# Computed change in volume per atom, distance to the site's neighbours and substitution energy of tellurium-doped crystals

We report change in volume per atom, distance to the site's neighbours and substitution energy of 17 tellurium-doped crystals, all computed with PET-MAD-S 1.6 using UPET 0.3.1.

| crystal | crystal structure | defect | change in volume (%) | mean distance to neighbours (Å) | substitution energy (eV) |
|---|---|---|---|---|---|
| Cd3Hg3Se5S | P3m1 | Te-doped, cell of 36 atoms | 1.1 | 2.80 | 0.480 |
| MgCdSi2As4 | I-4 | Te-doped, cell of 40 atoms | 1.5 | 2.74 | 0.419 |
| NbS | NiAs type | Te-doped, cell of 36 atoms | 2.5 | 2.80 | 2.295 |
| B2PN | P3m1 | Te-doped, cell of 48 atoms | 3.0 | 2.09 | 5.029 |
| InCuSe2 | I-42d | Te-doped, cell of 32 atoms | 0.9 | 2.90 | 2.966 |
| Ga3AsPN | P3m1 | Te-doped, cell of 24 atoms | 4.4 | 2.60 | 0.994 |
| InAlSb2 | P-4m2 | Te-doped, cell of 32 atoms | 0.4 | 2.86 | -0.335 |
| In2SbP | R3m | Te-doped, cell of 28 atoms | 0.6 | 2.88 | -0.469 |
| AlAs | wurtzite | Te-doped, cell of 48 atoms | 1.1 | 2.69 | 0.140 |
| Al2Ga2SbP3 | R3m | Te-doped, cell of 32 atoms | 0.2 | 2.67 | -0.539 |
| Al2Ga4SbAs5 | Pm | Te-doped, cell of 48 atoms | 0.2 | 2.69 | -0.578 |
| In8As5N3 | I-4m2 | Te-doped, cell of 32 atoms | 1.9 | 2.77 | -0.013 |
| Cu3AsSe4 | I-42m | Te-doped, cell of 32 atoms | 1.4 | 2.56 | 0.331 |
| Al4Ga2P3N3 | P3m1 | Te-doped, cell of 48 atoms | 1.6 | 2.55 | 1.187 |
| Al3Ga3Sb2P4 | Pmm2 | Te-doped, cell of 24 atoms | 0.4 | 2.72 | -0.170 |
| BiAsSe | Pnma | Te-doped, cell of 24 atoms | 1.3 | 2.84 | -0.030 |
| Ga2InAs3 | Cm | Te-doped, +0.8% biaxial strain in the (10-10) plane, cell of 24 atoms | 1.7 | 2.72 | 0.150 |

Among these crystals, Te-doped B2PN shows the highest substitution energy and Te-doped Al2Ga4SbAs5 the lowest, with 5.029 eV and -0.578 eV. Where the change in volume per atom is larger, the substitution energy is usually higher too. An exception is Te-doped In8As5N3: its change in volume per atom is larger than that of Te-doped InCuSe2 (1.9 % against 0.9 %), yet its substitution energy is lower (-0.013 eV against 2.966 eV). A mean substitution energy of -0.418 eV holds for the 5 crystals that contain antimony, compared with 1.162 eV for the others. The defects are neutral, and their energies refer to atoms exchanged with the pure elements.